# Computed minimum direct gaps of selected crystals that contain bromine

Below are the minimum direct gaps of 7 crystals that contain bromine. The values are results of WC calculations carried out with Quantum ESPRESSO. The calculations used crystal structures relaxed with r2SCAN. The mean atomic mass is not a result of the calculations. It follows directly from the chemical formula.

```
crystal      structure  minimum direct gap (eV)  mean atomic mass (u)
BiBr3           P6_3/m                      2.8                   112
CsPbBr3           Pnma                      2.9                   116
LaBr3           P6_3/m                      3.2                    95
K2HBrO          P2_1/m                      3.6                    35
Rb12IBr10Cl       C2/m                      3.7                    83
RbBrO3             R3m                      4.0                    43
Na3BrCl2        I4/mmm                      4.6                    37
```

For most crystals in the table, a larger minimum direct gap corresponds to a lower mean atomic mass. The trend is broken by RbBrO3 and K2HBrO. With 4.0 eV, RbBrO3 has a larger minimum direct gap than K2HBrO with 3.6 eV, but the mean atomic mass of RbBrO3 (43 u) is higher than that of K2HBrO (35 u). The largest minimum direct gap in the table is that of Na3BrCl2, 4.6 eV, and the smallest is that of BiBr3, 2.8 eV.